## Crystals that contain oxygen, band gaps from calculation

The band gaps of 12 crystals that contain oxygen were calculated with r2SCAN+rVV10 in VASP 6.6.1 and are tabulated below. The calculations use structures relaxed earlier with PBE. Mean atomic mass is fixed by the formula and needs no calculation.

```
crystal            band gap (eV)  mean atomic mass (u)
ZrHfO4 (P2_1)              4.181                 55.62
NaNbO2 (P6_3/mmc)          1.610                 36.97
TaVO4 (Cmmm)               0.000                 49.31
Eu2SeO (R-3m)              0.000                 99.72
Ge3SnO8 (C2/m)             1.478                 38.72
LuYTa2O8 (C2)              4.518                 62.81
LiTaO3 (Cmcm)              4.130                 47.18
Co2WMoO8 (P2)              0.729                 43.80
ZrSiO4 (Cmmm)              1.913                 30.55
TiCdSO2 (P4/mmm)           0.000                 44.87
LaBO3 (P2_1/m)             4.686                 39.54
HfSiO4 (I4_1/amd)          5.874                 45.10
```

No consistent connection between mean atomic mass and band gap appears in the table. The mean atomic mass of TiCdSO2 (44.87 u) is close to that of HfSiO4 (45.10 u), while the band gap is 0.000 eV and 5.874 eV respectively.